# Calculated density of states near the Fermi level and maximum atomic spin moment of point defects in crystals that contain palladium

This table holds calculated density of states near the Fermi level and maximum atomic spin moment for 19 point defects in crystals that contain palladium. The method is PBE, and the program is VASP.

| crystal | crystal structure | defect | DOS within 0.4 eV of the Fermi level (states/eV per atom) | max. spin moment of an atom (μB) |
|---|---|---|---|---|
| Ni3Pd | Cu3Au type | 4.17% Au | 1.54 | 0.708 |
| Ni2PdPt | Pmmm | Pt vacancy, cell of 31 atoms | 1.49 | 0.817 |
| NiPd | P-3m1 | 8.33% Cu | 1.47 | 0.783 |
| Ni4Pd3 | R-3m | 16.7% Li | 1.41 | 0.750 |
| NiPd5 | P-3m1 | Li-doped, cell of 24 atoms | 1.39 | 0.926 |
| Co2PdPt | Cmmm | Pd-on-Pt antisite, cell of 32 atoms | 1.24 | 1.930 |
| CoPd | R-3m | Pd-on-Co antisite, cell of 32 atoms | 1.24 | 1.930 |
| Co5Pd2 | R-3m | 20% Ni | 1.18 | 1.837 |
| Fe3Pd | Cu3Au type | Pd vacancy, cell of 31 atoms | 1.14 | 2.750 |
| Pd3Ru3Re2 | C2/m | Fe-doped, cell of 32 atoms | 1.09 | 2.506 |
| FePd3 | Cu3Au type | Cr-doped, cell of 32 atoms | 1.04 | 3.317 |
| Fe2Pd3Pt3 | P4mm | 25% Cu | 1.01 | 3.266 |
| Co5Pd | P-6m2 | 20% Fe | 1.01 | 2.688 |
| MnFePd6 | Fm-3m | Pd-on-Mn antisite, cell of 32 atoms | 0.97 | 3.904 |
| Fe3CoNiPd | Amm2 | 25% Pt | 0.94 | 2.815 |
| MnFe2Ni7Pd2 | Pm | 7.14% Al | 0.83 | 3.533 |
| MnPd | CsCl type | Mn-on-Pd antisite, cell of 32 atoms | 0.66 | 3.907 |
| NiPd2RuGe2 | P-4m2 | Mn-doped, cell of 24 atoms | 0.60 | 3.282 |
| Mn3PdTe4 | C2/m | Cd-doped, cell of 32 atoms | 0.51 | 3.910 |

Maximum atomic spin moment ranges from 0.708 μB for Ni3Pd with 4.17% Au to 3.910 μB for Cd-doped Mn3PdTe4. A larger maximum atomic spin moment tends to go with a lower density of states near the Fermi level. Compare Cr-doped FePd3 with Fe3CoNiPd with 25% Pt. With 3.317 μB, Cr-doped FePd3 has the larger maximum atomic spin moment (against 2.815 μB), yet its density of states near the Fermi level of 1.04 states/eV per atom is higher than the 0.94 states/eV per atom of Fe3CoNiPd with 25% Pt. A further exception is the Pd-on-Mn antisite in MnFePd6 against Mn-doped NiPd2RuGe2: its maximum atomic spin moment is larger (3.904 μB against 3.282 μB), but its density of states near the Fermi level is higher (0.97 states/eV per atom against 0.60 states/eV per atom). With almost equal maximum atomic spin moments, 3.317 μB and 3.282 μB, Cr-doped FePd3 and Mn-doped NiPd2RuGe2 still differ clearly in density of states near the Fermi level: 1.04 states/eV per atom against 0.60 states/eV per atom.